## Point defects in crystals that contain tantalum compared by distance to the site's neighbours and change in volume per atom

For 11 point defects in crystals that contain tantalum, distance to the site's neighbours and change in volume per atom were computed using SevenNet-l3i5 in SevenNet 0.13.0, and the results are collected below.

```
crystal,crystal structure,defect,mean distance to neighbours (Å),change in volume (%)
Ta2AgSb3,P-4m2,"Mg-doped, cell of 24 atoms",2.85,-0.1
K3TaNb2O9,Cm,11.1% N,2.03,1.2
TaSi2SnC2,Imm2,10% N,1.90,0.3
YTaO4,P2/c,12.5% N,2.00,1.0
Ta2W3Si8Ge2,Fmm2,25% Bi,2.78,2.6
TaNbP2,Imm2,25% As,2.59,2.7
Ta5NbC3,Cm,5% V,2.09,-0.6
TiTa2C3,C2/m,"O-doped, −0.75% biaxial strain in the (11-20) plane, cell of 24 atoms",2.32,0.1
Ta2NbC3,P-6m2,"O-doped, cell of 36 atoms",2.21,-0.7
Ta2Si,antifluorite,"B-doped, cell of 24 atoms",2.46,-1.9
TaNb5Sb6,Cm,5.56% Si,2.61,-1.2
```

Plotted against each other, distance to the site's neighbours and change in volume per atom show no clear pattern for these crystals. Of all entries, Mg-doped Ta2AgSb3 has the largest distance to the site's neighbours (2.85 Å) and TaSi2SnC2 with 10% N the smallest (1.90 Å). Compare TaNbP2 with 25% As and TaNb5Sb6 with 5.56% Si. Their distances to the site's neighbours almost match (2.59 Å, 2.61 Å), while their changes in volume per atom differ clearly (2.7 %, -1.2 %).